**Lattice parameter a and density across crystals of space group P4bm**

The table below collects the lattice parameter a and density for 6 crystals of space group P4bm, computed with SevenNet-l3i5 in SevenNet. Mean atomic mass is different: there is no calculation behind it, just the chemical formula.

| crystal | a (Å) | mean atomic mass (u) | density (g/cm³) |
|---|---|---|---|
| Sr2TiSi2O8 | 8.5077 | 31 | 3.67 |
| Sr2ZrSi2O8 | 8.7393 | 35 | 3.87 |
| Sr2Si2GeO8 | 8.2708 | 33 | 4.05 |
| Sr2HfSi2O8 | 8.6900 | 41 | 4.68 |
| SrLaCuBO5 | 5.5269 | 42 | 5.50 |
| BaLaCuBO5 | 5.5987 | 48 | 5.94 |

Nothing in the table has a lattice parameter a above that of Sr2ZrSi2O8, 8.7393 Å, or below that of SrLaCuBO5, 5.5269 Å. On the whole, lattice parameter a and density pull in opposite directions, in the sense that crystals whose lattice parameter a is larger mostly have a lower density. Not every pair fits. With 8.7393 Å, Sr2ZrSi2O8 has a larger lattice parameter a than Sr2TiSi2O8 (8.5077 Å), and still its density of 3.87 g/cm³ is higher than that of Sr2TiSi2O8, 3.67 g/cm³.